## Calculated effective electron mass and band gap for sheets that contain indium

Using SIESTA 5.4.2 with LDA, we obtained the effective electron mass and band gap of 9 sheets that contain indium, listed in the table below. Structures used here come from earlier relaxations with r2SCAN+D3(BJ).

| crystal | form | electron mass (mₑ) | band gap (eV) |
|---|---|---|---|
| InSe | 4 layers | 0.29 | 1.268 |
| In2Se3 | single layer | 0.19 | 1.214 |
| In2SeS | 3 layers | 0.15 | 0.870 |
| Ga3In3Te2Se4 | 2 layers | 0.13 | 0.953 |
| Ga3InSe4 | 2 layers | 0.13 | 1.245 |
| In2TeSe | 2 layers | 0.13 | 0.868 |
| GaInSe2 | 3 layers | 0.13 | 0.781 |
| GaIn3Te4 | 2 layers | 0.12 | 0.844 |
| InTe | 3 layers | 0.11 | 0.709 |

Of all entries, InSe has the largest band gap, 1.268 eV, and InTe the smallest, 0.709 eV. The band gap and the effective electron mass tend to move together. Where the band gap is larger, the effective electron mass is mostly larger too.

Compare Ga3InSe4 and In2SeS: the band gap is 1.245 eV for Ga3InSe4 and 0.870 eV for In2SeS, while the effective electron mass is 0.13 mₑ and 0.15 mₑ. Against the tendency, the effective electron mass of Ga3InSe4 is smaller. The mean band gap is 0.843 eV for the 4 crystals that contain tellurium and 1.076 eV for the remaining ones.